Computed density and volume per atom across crystals that contain phosphorus

The table below lists the density and volume per atom of 17 crystals that contain phosphorus, all calculated with LDA in CP2K. With LDA, volumes tend to come out slightly smaller than measured, so the resulting densities are slightly too high.

```
crystal               density (g/cm³)  volume per atom (Å³)
FeP (NiAs type)                   6.4                  11.3
AlGaPN (Pmm2)                     4.0                  14.8
AlP (rock salt)                   3.1                  15.7
Zn3P2 (Pn-3m)                     4.9                  17.3
GaInBP3 (Imm2)                    4.4                  18.1
MgAgP (half-Heusler)              5.0                  18.2
Ga2AsP (P3m1)                     4.9                  20.9
GaInSbP (C2/m)                    6.7                  21.0
CdGeP2 (I-42d)                    4.8                  21.6
Al6As5P (Cm)                      3.6                  21.9
Ga3InAs2P2 (P3m1)                 5.0                  22.2
Al5GaSb2P4 (Cm)                   3.5                  22.4
Ga2InAs2P (P3m1)                  5.2                  23.1
Al2Ga5Sb4P3 (R3m)                 4.8                  24.3
MgSnP2 (R3m)                      3.5                  24.3
AlIn3As2P2 (Cm)                   4.9                  24.8
Ga2In2BiSbP2 (P3m1)               5.9                  26.9
```

Knowing the volume per atom of a crystal here tells you little about its density, since the two show no clear connection. Dividing the mean atomic mass by the volume per atom gives the density. For masses in u and volumes in Å³, the conversion factor to g/cm³ is 1.6605.